The table summarizes the minimum optical phonon frequency, volume per atom and c-axis lattice thermal conductivity at 300 K computed for 14 crystals of space group I-42d, using the r2SCAN method as implemented in the unnamed code.

```
crystal,min. optical phonon at Γ (cm⁻¹),volume per atom (Å³),c-axis lattice thermal conductivity at 300 K (W/(m K))
In2BiAs,33.39,33.1,5.28
Cd2TeSe,38.51,31.9,4.89
In2SbAs,46.32,31.7,12.65
Cd2SeS,46.43,27.1,9.03
CdGeAs2,46.66,25.3,7.64
CdPbP2,50.07,27.1,17.30
CdSiAs2,51.04,23.9,7.44
MgCdSe2,53.58,27.5,6.29
CdGeP2,64.75,22.5,14.87
GaCuSe2,65.43,21.8,8.66
MgZnS2,102.74,21.1,14.52
BeGeAs2,106.20,19.8,45.51
ZnBeS2,117.29,16.8,19.41
GaAlP2,120.73,20.4,45.07
```

The largest volume per atom is found for In2BiAs (33.1 Å³), the smallest for ZnBeS2 (16.8 Å³). A larger volume per atom is generally accompanied by a lower minimum optical phonon frequency, although the trend is not strict. This tendency is not followed by MgCdSe2 and CdGeAs2. Although the volume per atom of MgCdSe2 is larger (27.5 Å³ against 25.3 Å³), its minimum optical phonon frequency of 53.58 cm⁻¹ is higher than the 46.66 cm⁻¹ of CdGeAs2.